### Crystals of two elements, calculated density, mean nearest-neighbour distance and formation energy

The table below lists the density, mean nearest-neighbour distance and formation energy of 6 crystals of two elements, as calculated with PET-OMat-S in UPET 0.3.1.

| crystal | density (g/cm³) | mean nearest-neighbour distance (Å) | formation energy (eV/atom) |
|---|---|---|---|
| VS (NiAs type) | 5.16 | 2.3863 | -0.878 |
| TaSi (Cmmm) | 10.95 | 2.6044 | -0.212 |
| Ir9Mo (P-6m2) | 20.69 | 2.7203 | -0.008 |
| Ni4Pd (Immm) | 9.63 | 2.4673 | 0.028 |
| Ag3As (P6_3/mmc) | 9.15 | 2.9320 | 0.074 |
| InC (rock salt) | 7.56 | 2.4066 | 1.445 |

The smallest mean nearest-neighbour distance is obtained for VS, with 2.3863 Å, and the largest for Ag3As, with 2.9320 Å. Crystals with a higher density mostly have a larger mean nearest-neighbour distance as well. An exception is found in TaSi and Ag3As: TaSi has the higher density of the two (10.95 g/cm³ against 9.15 g/cm³), yet its mean nearest-neighbour distance is smaller than that of Ag3As (2.6044 Å against 2.9320 Å).